Using GPAW 26.7.0 with PBE+U, the net spin moment per atom and band gap were calculated for 6 crystals of space group Cmmm, and the results are collected in the table below. Before these calculations, the crystal structures were relaxed with PBEsol, which is another method. The mean atomic mass does not come from the calculations, since it is fixed by the chemical formula.

```
crystal  net moment per atom (μB)  mean atomic mass (u)  band gap (eV)
NbRuO4                       0.01                  43.0            0.0
VGaSe4                       0.14                  72.8            0.0
NbVO4                        0.32                  34.6            0.0
Li2MnF6                      0.33                  20.3            0.6
VSnO4                        0.17                  38.9            1.9
Li2MnF4                      0.71                  20.7            3.8
```

On the whole, the band gap tends to be larger where the net spin moment per atom is larger. NbVO4 and VSnO4 go against this tendency. NbVO4 has the larger net spin moment per atom of the two (0.32 μB against 0.17 μB), but its band gap (0.0 eV) is smaller than that of VSnO4 (1.9 eV).